### Crystals that contain ruthenium: calculated mean nearest-neighbour distance, transverse speed of sound and density

The mean nearest-neighbour distance, transverse speed of sound and density given here for 16 crystals that contain ruthenium are results of PET-OMAD-S calculations run in UPET 0.3.1.

```
crystal      structure  mean nearest-neighbour distance (Å)  transverse speed of sound (km/s)  density (g/cm³)
Al4CuRu         P4/mmm                               2.5107                              2.88              4.6
Al3Ru2          I4/mmm                               2.5348                              3.72              7.0
NbRuSi    half-Heusler                               2.5322                              2.24              7.4
Sc3RhRu2         P-3m1                               2.7376                              2.79              7.7
Ti2CuRu           P4mm                               2.5631                              3.02              7.7
Al3Rh2Ru         P-3m1                               2.5651                              3.69              8.2
RuTeSe          Pmn2_1                               2.5127                              2.69              8.4
CuRu              R-3m                               2.6052                              2.74             10.8
TiAlIrRu         F-43m                               2.6136                              3.35             11.1
TiCuRuW           P4mm                               2.5814                              2.54             11.7
RhRu            P4/mmm                               2.6559                              3.98             12.6
AgPtRu3            R3m                               2.6355                              2.72             14.1
NiIrRu2          P-6m2                               2.5718                              3.17             14.6
TiRu5W4         P4/mmm                               2.6772                              2.78             14.8
PtRu            P4/mmm                               2.6990                              3.05             17.4
IrRu            P4/mmm                               2.6836                              3.79             17.8
```

Sorting by the transverse speed of sound gives no clear order in the mean nearest-neighbour distance. The transverse speed of sound ranges from 2.24 km/s for NbRuSi to 3.98 km/s for RhRu.